# Calculated maximum shift of a host atom and outward shift of the neighbours for aluminium vacancies in crystals that contain copper

We calculate the maximum shift of a host atom and outward shift of the neighbours of 14 aluminium vacancies in crystals that contain copper with EAM in LAMMPS 22 Jul 2025 and collect the values in the table below.

| crystal | crystal structure | defect | max. shift of a host atom (Å) | mean outward shift of neighbours (Å) |
|---|---|---|---|---|
| TaAlCu | Amm2 | Al vacancy (next to 2 Al, 4 Cu and 6 Ta), cell of 35 atoms | 0.467 | -0.135 |
| Al4Cu | Immm | Al vacancy (next to 8 Al and 4 Cu), cell of 34 atoms | 0.327 | -0.053 |
| Al4Cu9 | P-43m | Al vacancy (11-fold site), cell of 51 atoms | 0.291 | -0.105 |
| AlCuPt2 | Pmmm | Al vacancy, +1% biaxial strain in the (100) plane, cell of 31 atoms | 0.183 | -0.087 |
| Al5Cu | Cmmm | Al vacancy (site 3 of 3), cell of 35 atoms | 0.171 | -0.057 |
| Al2Cu | Pmmm | Al vacancy (next to 8 Al and 4 Cu), cell of 35 atoms | 0.161 | -0.048 |
| Al9CuAg2 | P4/mmm | Al vacancy (site 3 of 4), cell of 23 atoms | 0.157 | -0.057 |
| TaAl10Cu | R-3 | Al vacancy (next to 9 Al and 3 Cu), cell of 35 atoms | 0.151 | -0.064 |
| Al3Cu2 | Immm | Al vacancy (next to 7 Al and 5 Cu), cell of 34 atoms | 0.139 | -0.042 |
| Al7Cu | P2/m | Al vacancy (site 1 of 5), cell of 31 atoms | 0.121 | -0.065 |
| AlCu | R-3m | Al vacancy, cell of 31 atoms | 0.060 | -0.050 |
| AlCuAg | P3m1 | Al vacancy, cell of 26 atoms | 0.058 | -0.044 |
| AlCu3 | Cu3Au type | Al vacancy, cell of 31 atoms | 0.051 | -0.048 |
| Al3Cu | P-3m1 | Al vacancy (next to 9 Al and 3 Cu), cell of 35 atoms | 0.049 | -0.041 |

Crystals with a larger maximum shift of a host atom mostly have a smaller outward shift of the neighbours. Compare the Al vacancy in Al4Cu with the Al vacancy in Al7Cu: the Al vacancy in Al4Cu has the larger maximum shift of a host atom (0.327 Å versus 0.121 Å) but the larger outward shift of the neighbours (-0.053 Å versus -0.065 Å).